The effective hole mass, formation energy and effective electron mass of crystals that contain gallium

For this exercise, the effective hole mass, formation energy and effective electron mass of 18 crystals that contain gallium were calculated with PBE+D3(BJ), using VASP 6.6.1, and collected in the table below.

```
crystal             hole mass (mₑ)  formation energy (eV/atom)  electron mass (mₑ)
Ga2In2TeSe3 (Cm)              0.12                       -0.44               0.072
Ga3In3Te2Se4 (Cm)             0.13                       -0.42               0.078
Ga4TeSe3 (P-3m1)              0.14                       -0.47               0.086
GaInSe2 (Pm)                  0.15                       -0.49               0.085
Ga5In3TeSe7 (Cm)              0.15                       -0.47               0.087
Ga3TeSe2 (Cm)                 0.18                       -0.46               0.097
AlGa4In3Se8 (P3m1)            0.21                       -0.52               0.102
AlGa3Te2Se2 (Cm)              0.21                       -0.42               0.132
Ga8Se7S (P3m1)                0.23                       -0.57               0.125
AlGaTe2 (P3m1)                0.25                       -0.30               0.296
Ga12TeSe6S5 (P31m)            0.28                       -0.59               0.146
Ga2SeS (P-6m2)                0.30                       -0.63               0.161
Ga2SeS (R3m)                  0.30                       -0.63               0.163
AlGa3Te2SeS (P3m1)            0.35                       -0.42               0.160
LaGaTe3 (P3m1)                0.53                       -0.80               0.673
GaSbI3Cl3 (P3)                0.97                       -0.86               0.755
GaAgBr4 (C2/m)                1.08                       -0.78               0.350
LiGaBr4 (Cmmm)                1.09                       -1.18               0.275
```

Crystals with a larger effective hole mass mostly had a lower formation energy, though the tendency was not strict. One exception was AlGaTe2. Its effective hole mass of 0.25 mₑ was larger than the 0.14 mₑ of Ga4TeSe3, but its formation energy of -0.30 eV/atom was higher than the -0.47 eV/atom of Ga4TeSe3. Another departure appeared when AlGa3Te2SeS was compared with AlGa4In3Se8. Although AlGa3Te2SeS had a larger effective hole mass (0.35 mₑ versus 0.21 mₑ), the formation energy we obtained for it, -0.42 eV/atom, was higher than that of AlGa4In3Se8, which was -0.52 eV/atom. With an effective hole mass of 1.08 mₑ, GaAgBr4 was close to LiGaBr4 at 1.09 mₑ. Their formation energies, however, were clearly apart, at -0.78 eV/atom and -1.18 eV/atom.